### Crystals of space group C2: minimum optical phonon frequency, shear modulus, formation energy and density

Below are the minimum optical phonon frequency, shear modulus, formation energy and density of 11 crystals of space group C2. All values were calculated at the MACE-MPA-0 level with MACE 0.3.16.

| crystal | min. optical phonon at Γ (cm⁻¹) | shear modulus (GPa) | formation energy (eV/atom) | density (g/cm³) |
|---|---|---|---|---|
| SrCdAg4O4 | 39 | 8 | -0.8793 | 6.02 |
| SiGe2PbO8 | 73 | 17 | -1.8109 | 4.20 |
| Li2ZnSiSe2S2 | 80 | 19 | -0.9116 | 3.23 |
| Si2GeSnO8 | 58 | 25 | -2.2970 | 3.10 |
| LiAl4Ag3O8 | 30 | 34 | -2.2191 | 4.52 |
| Al8CoCu3 | 96 | 40 | -0.2417 | 4.42 |
| Na3LiAl4O8 | 72 | 43 | -2.7424 | 2.57 |
| LuYTa2O8 | 99 | 71 | -3.4413 | 8.46 |
| ZrTi5C2N2 | 161 | 96 | -1.0999 | 5.23 |
| HfTaSi2Ge2 | 95 | 106 | -0.3745 | 9.67 |
| TaNb7C4N4 | 117 | 108 | -0.6072 | 8.59 |

The shear modulus ranges from 8 GPa for SrCdAg4O4 to 108 GPa for TaNb7C4N4. As a rule, though not without exceptions, a higher shear modulus goes together with a higher minimum optical phonon frequency in this table. This does not hold for LiAl4Ag3O8 and SiGe2PbO8. Although the shear modulus of LiAl4Ag3O8 is higher (34 GPa compared with 17 GPa), its minimum optical phonon frequency is lower (30 cm⁻¹ compared with 73 cm⁻¹). Na3LiAl4O8 and Li2ZnSiSe2S2 form a further exception: Na3LiAl4O8 has the higher shear modulus (43 GPa against 19 GPa), yet its minimum optical phonon frequency of 72 cm⁻¹ is lower than the 80 cm⁻¹ of Li2ZnSiSe2S2. For the 3 crystals that contain tantalum, the shear modulus averages 95 GPa. The remaining crystals average 35 GPa.